**Calculated change in volume per atom, maximum gap near the Fermi level and substitution energy of germanium-doped crystals that contain arsenic**

The table lists the change in volume per atom, maximum gap near the Fermi level and substitution energy of 11 germanium-doped crystals that contain arsenic, calculated with r2SCAN in VASP.

```
crystal	crystal structure	defect	change in volume (%)	max. gap near the Fermi level (eV)	substitution energy (eV)
ZnSiAs2	I-42d	Ge-doped, cell of 32 atoms	0.62	1.279	0.21
MgGa2SnAs4	I-42m	Ge-doped, cell of 32 atoms	0.90	0.480	1.39
In3AsP2	Pmm2	Ge-doped, cell of 24 atoms	0.09	0.232	1.57
MgSiAs2	I-42d	Ge-doped, cell of 32 atoms	0.47	0.735	1.67
AlGaSbAs	R3m	Ge-doped, cell of 28 atoms	0.92	0.354	1.78
AlInAs2	P-4m2	Ge-doped, cell of 32 atoms	1.00	0.742	2.08
AlAs	zinc blende	Ge-doped, cell of 54 atoms	0.22	1.580	2.27
AlGaAsP	R3m	Ge-doped, cell of 28 atoms	0.42	1.634	2.30
Al2AsP	R3m	Ge-doped, cell of 28 atoms	0.73	1.380	2.32
Sr4As2O	I4/mmm	Ge-doped, cell of 35 atoms	0.44	0.674	2.44
Al6AsP5	Cm	Ge-doped, cell of 36 atoms	0.90	1.449	2.74
```

The largest change in volume per atom in the table belongs to Ge-doped AlInAs2, 1.00 %, the smallest to Ge-doped In3AsP2, 0.09 %. Across this table, maximum gap near the Fermi level and change in volume per atom are not clearly related.

The energies given are for neutral defects whose atoms come from or go to the pure elements.